Screening point defects in crystals that contain scandium by distance to the site's neighbours and change in volume per atom

The table below lists the distance to the site's neighbours and change in volume per atom of 9 point defects in crystals that contain scandium, calculated with MACE-MPA-0 in MACE.

| crystal | crystal structure | defect | mean distance to neighbours (Å) | change in volume (%) |
|---|---|---|---|---|
| ScRu2 | P6_3/mmc | 25% Ti | 3.04 | -2.1 |
| ScAg | CsCl type | Zr-doped, cell of 32 atoms | 3.00 | 0.0 |
| Sc2Ge3Te3Se3 | C2/m | S-doped, cell of 33 atoms | 2.79 | -0.7 |
| ScNiSb | half-Heusler | 25% Hf | 2.61 | -0.9 |
| ScInN2 | I4_1/amd | 25% Cd | 2.39 | 1.1 |
| ScAl3N4 | Pm | 12.5% Si | 2.32 | 9.1 |
| ScGaN2 | R-3m | Zn-doped, +1% biaxial strain in the (0001) plane, cell of 28 atoms | 2.25 | 0.2 |
| ScGaCu2O4 | P-3m1 | Zn-doped, cell of 32 atoms | 2.16 | 0.9 |
| ScHF2 | P4/mmm | 25% O | 1.53 | -3.7 |

The change in volume per atom ranges from -3.7 % for ScHF2 with 25% O to 9.1 % for ScAl3N4 with 12.5% Si. Across the table, the distance to the site's neighbours does not follow the change in volume per atom in any obvious way.